The mean nearest-neighbour distance and density given here for 10 crystals that contain sodium come from SevenNet-0+D3(BJ) calculations in SevenNet 0.13.0. Mean atomic masses follow from the formulas, not from the calculations.

| crystal | structure | mean nearest-neighbour distance (Å) | mean atomic mass (u) | density (g/cm³) |
|---|---|---|---|---|
| Na3As | Fm-3m | 3.03 | 36.0 | 2.782 |
| RbNaTe | half-Heusler | 3.43 | 78.7 | 3.159 |
| NaLaTi2O6 | Fm-3m | 2.10 | 35.4 | 5.041 |
| NaYbS2 | R-3m | 2.78 | 65.0 | 4.926 |
| NaCdCO3F | P-6m2 | 1.74 | 30.6 | 3.807 |
| NaLaZr2O6 | Pmma | 2.17 | 44.0 | 5.333 |
| NaScTi2O6 | Fm-3m | 2.07 | 26.0 | 3.877 |
| NaSbO3 | R-3 | 2.06 | 38.5 | 4.897 |
| NaBeSb | P6_3/mmc | 2.68 | 51.3 | 3.863 |
| NaNbSb2O6 | P4mm | 2.09 | 45.5 | 5.157 |

As a rule, the mean atomic mass is higher where the mean nearest-neighbour distance is larger. Against this, Na3As has a larger mean nearest-neighbour distance than NaNbSb2O6 (3.03 Å against 2.09 Å) but a lower mean atomic mass (36.0 u against 45.5 u). The mean nearest-neighbour distance ranges from 1.74 Å for NaCdCO3F to 3.43 Å for RbNaTe.